Below, the maximum zone-centre phonon frequency without LO shift, Poisson's ratio and volume per atom of 12 crystals of space group Pmm2 are shown. These values were obtained from SevenNet-0 calculations in SevenNet.

\begin{tabular}{lrrr}
\hline
crystal & max. phonon at Γ, no LO shift (cm⁻¹) & Poisson's ratio & volume per atom (Å³) \\
\hline
ErZrHf2 & 113.29 & 0.45 & 24.30 \\
YZrHf2 & 124.80 & 0.44 & 24.64 \\
AgAuPt2 & 165.68 & 0.41 & 16.68 \\
PtRhMo2 & 169.16 & 0.40 & 15.21 \\
Co3Cu3Sn2 & 217.50 & 0.39 & 13.50 \\
Mg3Cd3SeS5 & 311.42 & 0.32 & 19.95 \\
ZrTiW2Si4 & 434.66 & 0.38 & 15.76 \\
Hf3NbO8 & 617.09 & 0.37 & 11.22 \\
KLaTi2O6 & 686.33 & 0.25 & 12.36 \\
KLaZr2O6 & 728.02 & 0.30 & 14.79 \\
KLaHf2O6 & 747.60 & 0.28 & 14.12 \\
BaCaHf2O6 & 749.69 & 0.28 & 14.42 \\
\hline
\end{tabular}

- Of all entries, the Poisson's ratio of ErZrHf2 is highest (0.45). That of KLaTi2O6 is lowest (0.25).
- The maximum zone-centre phonon frequency without LO shift and the Poisson's ratio tend to move in opposite directions. A higher maximum zone-centre phonon frequency without LO shift is mostly found with a lower Poisson's ratio.
- KLaHf2O6 is an exception. Its maximum zone-centre phonon frequency without LO shift is higher than that of KLaTi2O6 (747.60 cm⁻¹ against 686.33 cm⁻¹). Yet its Poisson's ratio, 0.28, is higher than that of KLaTi2O6, 0.25.
- No steady rise or fall in Poisson's ratio is found down the group: KLaTi2O6 0.25, KLaZr2O6 0.30, KLaHf2O6 0.28. Only one element is changed.
- The crystals that contain potassium number 3. A mean Poisson's ratio of 0.28 is found for them, against 0.38 for the rest.